**Calculated band gap and ionisation energy for films that contain silicon**

Each row is one of 10 films that contain silicon. The columns give the band gap and ionisation energy. These are calculated values, obtained with HSE03 in VASP 6.6.1. Structure relaxation was done with PBEsol prior to the calculations listed here.

| crystal | crystal structure | film | band gap (eV) | ionisation energy (eV) |
|---|---|---|---|---|
| ZnSiAs2(110) | I-42d | 5.9 Å | 0.4 | 5.50 |
| BeSiP2(11-20) | – | 11 Å, P at the surface | 0.6 | 5.58 |
| Be3Si3SbP5(11-20) | – | 11 Å, Sb at the surface | 0.6 | 5.25 |
| Be3Si3AsP5(11-20) | – | 11 Å, As at the surface | 0.7 | 5.51 |
| BaAlSiH(11-20) | P3m1 | 10.8 Å | 0.8 | 3.89 |
| Si3GeC2(110) | C222_1 | 13.6 Å | 0.9 | 4.97 |
| Si3SnCl(100) | – | 13 Å, H-capped, Cl at the surface | 1.2 | 6.15 |
| SiGe3(100) | P-4m2 | 13.9 Å, H-capped | 1.3 | 4.67 |
| La2Si3N4O3(100) | P-42_1m | 11.7 Å | 2.7 | 4.60 |
| SiC(10-10) | P6_3mc | 8.0 Å, H-capped | 3.5 | 5.53 |

Knowing the ionisation energy of a crystal here does not help predict its band gap. The highest ionisation energy belongs to Si3SnCl(100) (6.15 eV). The lowest ionisation energy belongs to BaAlSiH(11-20) (3.89 eV).